### Summary of outward shift of the neighbours and maximum shift of a host atom for point defects in crystals that contain indium

For 8 point defects in crystals that contain indium, the outward shift of the neighbours and maximum shift of a host atom were calculated with MACE-MPA-0, using MACE, and are summarised in the table.

```
crystal,crystal structure,defect,mean outward shift of neighbours (Å),max. shift of a host atom (Å)
InSb,wurtzite,"In vacancy, cell of 35 atoms",-0.4,0.4
AlIn2Sb3,P3m1,"Al vacancy, cell of 23 atoms",-0.2,0.4
InAs,zinc blende,"In vacancy, cell of 31 atoms",-0.3,0.3
GaInP2,Pm,"Ga vacancy (site 3 of 3), cell of 23 atoms",-0.1,0.2
Ga3InO6,Cm,"In-on-Ga antisite (site 2 of 3), cell of 30 atoms",0.2,0.2
Ga3In2N5,R3m,"In-on-Ga antisite (site 3 of 3), cell of 30 atoms",0.2,0.2
In2Ag9Au,P4/mmm,"In-on-Ag antisite (site 2 of 4), cell of 24 atoms",0.0,0.1
GaIn4SbAs4,R3m,"As-on-In antisite (site 2 of 4), cell of 30 atoms",0.0,0.1
```

The outward shift of the neighbours and the maximum shift of a host atom tend to move in opposite directions, a larger outward shift of the neighbours usually being accompanied by a smaller maximum shift of a host atom. An exception is seen for the In-on-Ga antisite in Ga3InO6 and the In-on-Ag antisite in In2Ag9Au: the In-on-Ga antisite in Ga3InO6 has the larger outward shift of the neighbours of the two (0.2 Å against 0.0 Å), yet its maximum shift of a host atom is larger (0.2 Å against 0.1 Å). The 4 crystals that contain gallium have a mean outward shift of the neighbours of 0.1 Å, the others one of −0.2 Å.